## Point defects in crystals that contain germanium: maximum atomic spin moment and gap between filled and empty levels

Below are the maximum atomic spin moment and gap between filled and empty levels of 13 point defects in crystals that contain germanium. All values come from PBE0 calculations run in VASP 6.6.1. All structures come from an earlier relaxation with r2SCAN.

| crystal | crystal structure | defect | max. spin moment of an atom (μB) | gap between filled and empty levels (eV) |
|---|---|---|---|---|
| TiGeO4 | I4_1/a | V-doped, cell of 24 atoms | 1.025 | 3.68 |
| Sc2SiGeO7 | Cm | 14.3% N | 0.582 | 3.35 |
| ZrGeO4 | I4_1/a | Ta-doped, cell of 24 atoms | 0.769 | 2.57 |
| Si5GeN8 | Pm | Si-on-N antisite (site 8 of 8), cell of 28 atoms | 0.262 | 2.21 |
| Si3Ge3N8 | Cc | N vacancy (site 6 of 8), cell of 27 atoms | 0.182 | 2.05 |
| GeSn3O8 | Immm | Sn vacancy (site 2 of 2), cell of 23 atoms | 0.727 | 1.95 |
| GeO2 | Pbcn | 25% Ag | 0.346 | 1.58 |
| SiGe5N8 | Pm | 20% Sb | 0.329 | 1.48 |
| MgGeAs2 | I-42d | Ta-doped, cell of 32 atoms | 0.589 | 1.42 |
| SiGeN2O | Cc | 25% Ga | 0.220 | 0.00 |
| SiGe7 | Cm | Mn-doped, cell of 32 atoms | 4.017 | 0.00 |
| ZnGeO3 | R3c | Cu-doped, cell of 40 atoms | 0.668 | 0.00 |
| SiGeSnN4 | Imma | Ga-doped, cell of 28 atoms | 0.116 | 0.00 |

With almost equal maximum atomic spin moments, 0.582 μB for Sc2SiGeO7 with 14.3% N and 0.589 μB for Ta-doped MgGeAs2, the two still differ in gap between filled and empty levels: 3.35 eV against 1.42 eV. In this table, maximum atomic spin moment and gap between filled and empty levels show no clear relation to each other.